# Computed lattice parameter a, band gap and formation energy across crystals of space group P4mm

Calculations with MS2 in VASP 6.6.1 provided the lattice parameter a, band gap and formation energy of 7 crystals of space group P4mm, which are summarized in the table below.

| crystal | a (Å) | band gap (eV) | formation energy (eV/atom) |
|---|---|---|---|
| Pt2SiGe | 3.46 | 0.0 | -0.4548 |
| SnPbO3 | 4.07 | 1.7 | -1.5978 |
| KNbO3 | 4.02 | 1.7 | -2.5519 |
| MgTiO3 | 3.70 | 3.3 | -2.8725 |
| MgZrO3 | 3.91 | 2.5 | -2.9525 |
| MgHfO3 | 3.94 | 2.3 | -3.0124 |
| Li2PbBiP | 3.74 | 0.0 | -0.1525 |

Each step down the group in the series MgTiO3 3.3 eV, MgZrO3 2.5 eV, MgHfO3 2.3 eV brings a lower value of the band gap. There is a general tendency for the formation energy to be lower in crystals whose band gap is larger. Against this trend, MgTiO3 has a larger band gap than MgHfO3 (3.3 eV versus 2.3 eV), and still the formation energy of MgTiO3 is higher: -2.8725 eV/atom against -3.0124 eV/atom. The 3 crystals that contain magnesium have a mean band gap of 2.7 eV, the others one of 0.8 eV.